# Crystals with the zinc-blende structure: lattice parameter a, elastic constant C11 and estimated Vickers hardness

For 10 crystals with the zinc-blende structure, we collect here the lattice parameter a, elastic constant C11 and estimated Vickers hardness as obtained from r2SCAN+rVV10 calculations carried out in VASP.

| crystal | a (Å) | C11 (GPa) | estimated Vickers hardness (GPa) |
|---|---|---|---|
| AlSb | 6.167 | 86.88 | 5 |
| BP | 4.527 | 365.12 | 27 |
| SiC | 4.351 | 414.95 | 31 |
| SnC | 5.040 | 219.05 | 14 |
| InP | 5.885 | 99.80 | 5 |
| GaN | 4.497 | 275.53 | 15 |
| InSb | 6.527 | 65.50 | 3 |
| GaSb | 6.110 | 84.65 | 5 |
| InAs | 6.086 | 84.06 | 4 |
| InN | 4.992 | 178.89 | 8 |

A higher estimated Vickers hardness generally goes along with a higher elastic constant C11 in this set. The series InN 8 GPa, InP 5 GPa, InAs 4 GPa, InSb 3 GPa shows the estimated Vickers hardness falling at every step as one element descends its group.